# Results for point defects in crystals that contain scandium: change in volume per atom and distance to the site's neighbours

The table below lists the change in volume per atom and distance to the site's neighbours of 8 point defects in crystals that contain scandium. I calculated all values with PET-OMAD-S in UPET.

\begin{tabular}{lrrrr}
\hline
crystal & crystal structure & defect & change in volume (\%) & mean distance to neighbours (Å) \\
\hline
Sc3InN2 & P6\_3/mmc & 25\% P & 8.2 & 2.5036 \\
YSc5N6 & P-3m1 & Ca-doped, cell of 36 atoms & 1.5 & 2.3746 \\
Sc4Zn2CuIr & R-3m & Y-doped, cell of 32 atoms & 1.3 & 2.8988 \\
Sc2PBr3 & P4/mmm & Se-doped, cell of 24 atoms & 0.8 & 2.7803 \\
ScNbSi & Fmmm & 8.33\% Al & 0.7 & 2.7200 \\
YSc2In2N5 & R3m & 16.7\% Zr & 0.4 & 2.2433 \\
Mg3Sc & Cu3Au type & Cd-doped, cell of 32 atoms & -0.6 & 3.1369 \\
ScNi2Sb & Heusler & Ga-doped, cell of 32 atoms & -1.2 & 2.5821 \\
\hline
\end{tabular}

Knowing the distance to the site's neighbours of a crystal in this table tells me little about its change in volume per atom. The 3 crystals that contain nitrogen have a mean change in volume per atom of 3.4 %. For the others the mean is 0.2 %.